Crystals with the rock-salt structure: lattice parameter a, Young's modulus and elastic constant C12

Calculations with MACE-MPA-0 in MACE 0.3.16 supplied the lattice parameter a, Young's modulus and elastic constant C12 shown for the 13 crystals with the rock-salt structure in this table.

```
crystal  a (Å)  Young's modulus (GPa)  C12 (GPa)
HfC      4.651                  496.9      146.5
ZnO      4.334                  179.2      153.1
ScAs     5.491                  137.3       32.0
YAs      5.844                  123.2       28.7
LaAs     6.203                  104.4       20.3
AlAs     5.276                   99.1       46.6
PbO      5.273                   87.4       64.7
MnS      5.117                   82.2       27.3
LaBi     6.675                   77.4       15.8
AsTe     5.914                   68.5       10.7
LaTe     6.485                   62.3       12.8
SnS      5.859                   56.3       28.1
NdTe     6.358                   51.9       13.1
```

There is a broad tendency for the elastic constant C12 to move opposite to the lattice parameter a, so that a larger lattice parameter a mostly comes with a lower elastic constant C12. Among the crystals that break the pattern are ScAs and MnS, where a larger lattice parameter a for ScAs (5.491 Å against 5.117 Å) goes with a higher elastic constant C12 (32.0 GPa against 27.3 GPa). A mean elastic constant C12 of 12.2 GPa is found for the 3 crystals that contain tellurium, compared with 56.3 GPa for all other entries. Replacing one element by the next one down its group lowers the elastic constant C12 at every step: ScAs 32.0 GPa, YAs 28.7 GPa, LaAs 20.3 GPa.